# Comparing density and formation energy in crystals that contain magnesium

Each row of the table is one of 18 crystals that contain magnesium, and the columns give the density and formation energy. These numbers were not measured but calculated, with PBE in the unnamed plane-wave code.

| crystal | structure | density (g/cm³) | formation energy (eV/atom) |
|---|---|---|---|
| Mg3P2 | Pn-3m | 2.05 | -0.505 |
| MgSiP2 | I-42d | 2.24 | -0.446 |
| Mg2Zn2SeS3 | P3m1 | 3.27 | -1.054 |
| Li2MgAg | Pmmm | 3.36 | -0.149 |
| Mg2ZnGeS4 | P4mm | 3.59 | -0.879 |
| SrMgF4 | Cmc2_1 | 3.73 | -3.703 |
| Mg2ZnCuS4 | P4mm | 3.77 | -0.819 |
| MgGa2P2 | R-3m | 3.79 | -0.397 |
| Mg3ZnTe4 | P6_3mc | 4.05 | -0.766 |
| MgMnTe2 | P-4m2 | 4.25 | -0.505 |
| Mg2Cd4Se5S | P3m1 | 4.54 | -0.839 |
| Mg2SnO4 | Pbam | 4.77 | -2.209 |
| Mg4Zn2CdO7 | C2/m | 5.15 | -2.001 |
| MgCd2GeO4 | P3m1 | 5.27 | -1.322 |
| MgZn3Se4 | Pm-3m | 5.63 | -0.601 |
| MgCd5O6 | P3m1 | 5.85 | -1.247 |
| MgNi3C | Pm-3m | 6.33 | -0.162 |
| MgCo6Ge6 | P6/mmm | 7.88 | -0.223 |

Of all the crystals in the table, Li2MgAg has the highest formation energy, at -0.149 eV/atom, and SrMgF4 has the lowest formation energy, at -3.703 eV/atom. If we compare the density with the formation energy, no clear pattern appears. Knowing one of them here does not tell us much about the other. SrMgF4 and Mg2ZnCuS4 have nearly the same density, 3.73 g/cm³ and 3.77 g/cm³, but their formation energy differs clearly: -3.703 eV/atom against -0.819 eV/atom. Keep in mind that densities from PBE are usually slightly too low, because the volumes it gives are slightly larger than measured.